**Table of bulk modulus, band gap, longitudinal speed of sound and Poisson's ratio for crystals that contain lithium**

The table lists the bulk modulus, band gap, longitudinal speed of sound and Poisson's ratio of 8 crystals that contain lithium. All values were calculated with PBEsol in VASP.

```
crystal,structure,bulk modulus (GPa),band gap (eV),longitudinal speed of sound (km/s),Poisson's ratio
Ca2LiIn,Heusler,29.79,0.00,4.4,0.2140
LiTi2N3,Cmcm,140.97,0.00,8.1,0.2782
LiCu2Si,Heusler,118.04,0.00,5.9,0.2771
LiMg2Pt,Heusler,76.22,0.00,4.4,0.2893
Li2CuSb,F-43m,58.87,0.46,4.5,0.2304
LiGaS2,R-3m,62.10,1.17,5.7,0.2204
Li4Mg4AsP3,P-43m,54.28,1.22,7.0,0.1937
LiF,rock salt,74.49,9.09,7.4,0.2091
```

In most cases, a higher Poisson's ratio comes with a smaller band gap. An exception is Li2CuSb. Its Poisson's ratio of 0.2304 is higher than the 0.2140 of Ca2LiIn. Its band gap of 0.46 eV is larger than the 0.00 eV of Ca2LiIn.